**Results for crystals of three elements: density of states near the Fermi level and Fermi velocity**

The table lists the density of states near the Fermi level and Fermi velocity of 15 crystals of three elements, calculated with revPBE in SIESTA 5.4.2. Structure relaxation was done earlier, with PBE. The mean atomic mass is not a calculated result. It follows from the formula.

| crystal | mean atomic mass (u) | DOS within 0.2 eV of the Fermi level (states/eV per atom) | mean Fermi velocity (×10⁵ m/s) |
|---|---|---|---|
| MgRuP2 (R3m) | 47 | 0.87 | 3.353 |
| ZrMoN2 (P-6m2) | 54 | 0.42 | 4.516 |
| Al2NiRh (P4/mmm) | 54 | 0.44 | 4.447 |
| Fe2CoNi (P4/mmm) | 57 | 1.18 | 2.442 |
| FeCoNi2 (F-43m) | 58 | 1.13 | 2.222 |
| MgOsP2 (R3m) | 69 | 0.92 | 3.150 |
| Fe2TeSe (P-6m2) | 80 | 1.21 | 1.179 |
| ZrHfSi2 (Pmmm) | 81 | 0.46 | 4.169 |
| ZrTaSi2 (Pmm2) | 82 | 0.52 | 5.671 |
| Zn2TeSe (P-6m2) | 84 | 0.19 | 4.847 |
| VNi2Pb (Heusler) | 94 | 1.40 | 1.727 |
| WSiGe (I4mm) | 95 | 0.17 | 4.857 |
| MnRh2Sn (Heusler) | 95 | 0.46 | 4.377 |
| CuRh2Sn (Heusler) | 97 | 0.40 | 5.060 |
| PdWSi (I4mm) | 106 | 0.92 | 3.182 |

The density of states near the Fermi level is highest for VNi2Pb and lowest for WSiGe, with values of 1.40 states/eV per atom and 0.17 states/eV per atom. Sorting by density of states near the Fermi level roughly reverses the order by Fermi velocity: a higher density of states near the Fermi level mostly goes with a lower Fermi velocity. An exception appears with ZrTaSi2, whose density of states near the Fermi level of 0.52 states/eV per atom exceeds that of ZrMoN2 (0.42 states/eV per atom). Its Fermi velocity, 5.671 ×10⁵ m/s, is nevertheless higher than that of ZrMoN2, 4.516 ×10⁵ m/s. The mean density of states near the Fermi level is 1.17 states/eV per atom for the 3 crystals that contain iron and 0.60 states/eV per atom for all others.